### Crystals that contain zinc compared by band gaps

Below are band gaps of 9 crystals that contain zinc. None of the values is measured. They were computed in GPAW 26.7.0 with PBE0@PBE. The structures were relaxed beforehand with PBE. Mean atomic mass is derived from the formula. It is not an output of the calculations.

| crystal | structure | band gap (eV) | mean atomic mass (u) |
|---|---|---|---|
| ZnCd2Te3 | I-4m2 | 2.08 | 112.2 |
| ZnPbTeSe | P3m1 | 1.82 | 119.8 |
| MgZn2CdS4 | P3m1 | 3.31 | 49.5 |
| Zn3CdSe2S2 | P3m1 | 2.37 | 66.3 |
| Zn2Ga2CdGeO8 | Cm | 2.98 | 41.7 |
| Zn2SeS | P-4m2 | 3.26 | 60.4 |
| MgZn6O7 | Cm | 3.34 | 37.8 |
| MgZn2CdO4 | P-42m | 3.03 | 41.4 |
| ZnS | P6_3mc | 3.91 | 48.7 |

For band gap, ZnS leads with 3.91 eV. ZnPbTeSe comes last with 1.82 eV. Sorting by mean atomic mass roughly reverses the order by band gap. The crystals with a higher mean atomic mass mostly show a smaller band gap. Not every pair fits. For MgZn2CdS4, the mean atomic mass is 49.5 u, higher than the 41.7 u of Zn2Ga2CdGeO8. Its band gap of 3.31 eV is larger than the 2.98 eV of Zn2Ga2CdGeO8.